For 18 crystals of space group I4/mmm, the volume per atom, bulk modulus, transverse speed of sound and density were calculated with PET-OMAD-S using UPET. The results are collected in the following table.

```
crystal   volume per atom (Å³)  bulk modulus (GPa)  transverse speed of sound (km/s)  density (g/cm³)
Pt5Rh3                  14.398               267.6                              2.39             18.5
WGe2                    14.907               187.1                              3.37             12.2
ZrTa2C3                 11.437               275.1                              3.64             11.8
LaIr2Si2                17.250               154.0                              3.04             11.2
Zn2Pd3                  13.854               162.3                              2.18             10.8
LaRu2As2                18.308               117.5                              2.57              8.9
Pb3SeS2                 26.645                51.3                              1.73              7.9
TlNi2S2                 17.292                55.8                              1.31              7.4
Cd5Te4Se                26.128                54.8                              1.75              7.3
LaNi2P2                 14.923               119.5                              3.09              7.1
Te5Se3                  27.392                62.9                              1.48              6.6
YCo2B2                  11.443               150.4                              4.01              6.6
LaScP                   22.531                73.9                              2.77              5.3
Ge                      24.224                57.4                              2.39              5.0
Sr2ZnN2                 18.521                70.4                              2.77              4.8
CaNi2Si2                14.889               108.0                              3.29              4.8
Ti4Al3Cu                15.242               118.0                              3.44              4.6
Sc3AlN4                 10.523               214.5                              6.16              4.3
```

Of the crystals in the table, Sc3AlN4 has the highest transverse speed of sound at 6.16 km/s, and TlNi2S2 the lowest at 1.31 km/s. In general, the transverse speed of sound is lower where the volume per atom is larger, with some exceptions. One departure from the trend concerns LaIr2Si2 and Zn2Pd3. With a volume per atom of 17.250 Å³, LaIr2Si2 lies above Zn2Pd3 at 13.854 Å³, but its transverse speed of sound, 3.04 km/s, is higher than that of Zn2Pd3, 2.18 km/s.